Listed: maximum atomic spin moment and gap between filled and empty levels of 15 lead-doped crystals, computed with r2SCAN in VASP 6.6.1. A separate PBEsol relaxation preceded these calculations.

```
crystal,crystal structure,defect,max. spin moment of an atom (μB),gap between filled and empty levels (eV)
AlP,zinc blende,"Pb-doped, cell of 32 atoms",0.1,0.000
Al2In3AsP4,Cm,"Pb-doped, cell of 30 atoms",0.1,0.125
ScAuO2,R-3m,"Pb-doped, cell of 28 atoms",0.1,0.000
AlAs,Imm2,"Pb-doped, −1.5% biaxial strain in the (110) plane, cell of 32 atoms",0.1,0.000
AlN,R3m,"Pb-doped, +2.25% biaxial strain in the (111) plane, cell of 32 atoms",0.2,0.316
ScInN2,R-3m,"Pb-doped, cell of 28 atoms",0.2,0.000
YAl5N6,P3m1,"Pb-doped, cell of 36 atoms",0.2,0.482
Sc2AlGaO6,R3,"Pb-doped, cell of 40 atoms",0.2,0.451
Al3GaB2N6,Cm,"Pb-doped, cell of 36 atoms",0.2,0.558
Sc3InO6,R3,"Pb-doped, cell of 40 atoms",0.2,0.428
NaScO2,R-3m,"Pb-doped, cell of 28 atoms",0.2,0.344
AlGa2InO6,R3,"Pb-doped, cell of 40 atoms",0.3,0.100
Al2O3,R-3c,"Pb-doped, cell of 40 atoms",0.3,0.484
LiAl4Cu3O8,C2,"Pb-doped, cell of 32 atoms",0.4,0.000
NaBr,rock salt,"Pb-doped, cell of 32 atoms",0.5,0.000
```

No consistent trend links the maximum atomic spin moment to the gap between filled and empty levels across these crystals.